Crystals of the Cu3Au type: elastic constant C12, lattice parameter a and elastic constant C11

The table covers 8 crystals of the Cu3Au type. Each row gives elastic constant C12, lattice parameter a and elastic constant C11 as calculated with PET-OMat-S, using UPET.

```
crystal	C12 (GPa)	a (Å)	C11 (GPa)
AgSb3	58	4.68	62
LaPb3	34	4.98	65
YGa3	38	4.29	106
Cd3Mo	94	4.24	157
Co3Rh	87	3.62	182
Pd3Ge	143	3.93	222
Ni3Sn	126	3.72	235
TiNi3	152	3.60	278
```

LaPb3 has the largest lattice parameter a in the table, 4.98 Å, and TiNi3 the smallest, 3.60 Å. The lattice parameter a and the elastic constant C11 mostly run against each other. A larger lattice parameter a usually comes with a lower elastic constant C11. Compare LaPb3 with AgSb3. The lattice parameter a is 4.98 Å for LaPb3 and 4.68 Å for AgSb3. The elastic constant C11 is 65 GPa and 62 GPa. So LaPb3 has the larger lattice parameter a and yet the higher elastic constant C11. The lattice parameter a hardly separates Co3Rh (3.62 Å) from TiNi3 (3.60 Å), while the elastic constant C11 does: 182 GPa for Co3Rh, 278 GPa for TiNi3.